The table below lists the density of states near the Fermi level and volume per atom of 9 crystals that contain copper. I calculated all values with MS2 in GPAW 26.7.0.

```
crystal	DOS within 0.2 eV of the Fermi level (states/eV per atom)	volume per atom (Å³)
AlCu3 (Fm-3m)	0.3	12.0
AlCu (CsCl type)	0.3	12.9
CuPt (R-3m)	0.4	13.3
CuPt (P3m1)	0.6	13.4
Ni2Cu3AgSn2 (R3m)	0.4	14.0
CuRu2 (fluorite)	1.4	14.5
MnCu2PbS4 (I-42m)	0.4	21.1
CsCuCl3 (P6_3/mmc)	0.7	26.9
CsCuI3 (P6_3/mmc)	0.8	37.1
```

The largest volume per atom in the table belongs to CsCuI3, at 37.1 Å³, and the smallest to AlCu3, at 12.0 Å³. I see a general tendency for the density of states near the Fermi level to be higher when the volume per atom is larger. It is a tendency, not a law. The tendency does not hold for MnCu2PbS4 compared with CuPt (P3m1). Although the volume per atom of MnCu2PbS4 is larger (21.1 Å³ against 13.4 Å³), its density of states near the Fermi level, 0.4 states/eV per atom, is lower than the 0.6 states/eV per atom of CuPt (P3m1).